For 6 crystals that contain arsenic, the table shows the elastic constant C12, density, elastic constant C33 and Debye temperature. These were obtained from PBEsol calculations in Quantum ESPRESSO 7.5.

| crystal | structure | C12 (GPa) | density (g/cm³) | C33 (GPa) | elastic Debye temperature (K) |
|---|---|---|---|---|---|
| In3As2P | I-4m2 | 28.4 | 5.34 | 83.2 | 253 |
| Ga3As2P | P3m1 | 45.4 | 4.95 | 155.0 | 361 |
| B2AsP | P-4m2 | 27.0 | 4.21 | 310.3 | 822 |
| GaAl3As4 | P-4m2 | 28.5 | 4.09 | 108.0 | 367 |
| BaZnAsF | P4/nmm | 26.5 | 5.92 | 74.3 | 221 |
| MgSiAs2 | I-42d | 46.2 | 3.59 | 68.1 | 319 |

The density ranges from 3.59 g/cm³ for MgSiAs2 to 5.92 g/cm³ for BaZnAsF. The elastic constant C12 and the density tend to move in opposite directions. Where the elastic constant C12 is higher, the density is mostly lower. In3As2P and B2AsP go against this tendency. The elastic constant C12 of In3As2P is higher, 28.4 GPa against 27.0 GPa. Yet its density is higher, 5.34 g/cm³ against 4.21 g/cm³.